Volume per atom and Fermi velocity calculated for crystals that contain indium

The following table reports calculated volume per atom and Fermi velocity for 6 crystals that contain indium, obtained with TM in VASP 6.6.1. The mean atomic mass is determined by the composition and is therefore not an outcome of the calculations.

```
crystal,structure,volume per atom (Å³),mean Fermi velocity (×10⁵ m/s),mean atomic mass (u)
V2In,I4/mmm,15.7,3.4,72.2
InNiSb,half-Heusler,19.5,7.2,98.4
InNiBi,half-Heusler,21.1,7.5,127.5
InSb,R-3m,27.1,9.8,118.3
Hf2InC,R3m,17.3,6.2,121.0
InNiSn,half-Heusler,19.1,9.9,97.4
```

The volume per atom and the Fermi velocity are positively correlated: where the volume per atom is larger, the Fermi velocity is usually higher too. For InNiBi and InNiSn the trend is reversed: InNiBi has the larger volume per atom of the two (21.1 Å³ against 19.1 Å³), while its Fermi velocity is lower (7.5 ×10⁵ m/s against 9.9 ×10⁵ m/s).